## Crystals that contain selenium, minimum direct gaps

I calculated the minimum direct gaps of 18 crystals that contain selenium with PBEsol, using GPAW 26.7.0, and collected the results in the table below. The geometries were relaxed with PBE in a separate step before I ran these calculations. The column with the mean atomic mass comes from the formulas, not from the calculations.

```
crystal             minimum direct gap (eV)  mean atomic mass (u)
Mg5ZnSe6 (R3)                          2.15                    55
MgZn2SeS2 (P3m1)                       1.56                    50
Zr2SeO3 (Pmm2)                         1.42                    52
MgZn2Se3 (Pmm2)                        1.38                    65
NaBiSeS (R3m)                          1.37                    86
ZnPbSe2 (P3m1)                         1.26                   108
Bi2SeO2 (I4/mmm)                       1.26                   106
RuSe2 (Pnnm)                           1.07                    86
Rb5NaSe3 (P-62m)                       1.04                    76
LiInSe2 (R-3m)                         0.99                    70
Sc2SeC (R3m)                           0.71                    45
ZnHgPb6Se8 (P2/m)                      0.68                   134
MgPb2Te2Se (P-3m1)                     0.66                   129
Pb3SeS2 (I4/mmm)                       0.38                   127
SnPb2Te2Se (P-3m1)                     0.34                   145
Pb6Se5S (P2/m)                         0.28                   139
Hg2PbSeS2 (P3m1)                       0.27                   125
MgHgSe2 (R3m)                          0.21                    96
```

Most crystals with a higher mean atomic mass come out with a smaller minimum direct gap. Against this tendency, the minimum direct gap of NaBiSeS (1.37 eV) is larger than that of Sc2SeC (0.71 eV), although NaBiSeS has a higher mean atomic mass (86 u against 45 u).

Averaged over the 3 crystals that contain mercury, the minimum direct gap is 0.39 eV. For the rest it is 1.06 eV. Of all the crystals here, Mg5ZnSe6 has the largest minimum direct gap (2.15 eV) and MgHgSe2 the smallest minimum direct gap (0.21 eV). Not every crystal here is known to be makeable. The calculations do not settle this, and some of the structures exist only on paper.